### Table of band gap and effective electron mass for crystals that contain potassium

Here we collect calculated band gap and effective electron mass for 10 crystals that contain potassium. The calculations used WC and were run in FLEUR. Structural relaxation was done beforehand with r2SCAN.

| crystal | structure | band gap (eV) | electron mass (mₑ) |
|---|---|---|---|
| CsKF2 | P4/mmm | 5.1 | 0.481 |
| K3I2Cl | P-3m1 | 3.8 | 0.364 |
| K3BrO | Pm-3m | 1.0 | 0.354 |
| K3SF | Pm-3m | 2.4 | 0.328 |
| K3SeF | Pm-3m | 2.3 | 0.289 |
| K3TeF | Pm-3m | 2.4 | 0.267 |
| K3P | Fm-3m | 0.9 | 0.154 |
| KSnP | P6_3mc | 0.8 | 0.131 |
| K3Sb | Fm-3m | 0.8 | 0.114 |
| KGeI3 | cubic perovskite | 0.4 | 0.075 |

The effective electron mass and the band gap tend to go together in this table: a larger effective electron mass usually comes with a larger band gap. Compare K3BrO with K3TeF. Although K3BrO has the larger effective electron mass (0.354 mₑ versus 0.267 mₑ), its band gap of 1.0 eV is smaller than the 2.4 eV of K3TeF.

Keep in mind that WC usually gives band gaps smaller than the measured values.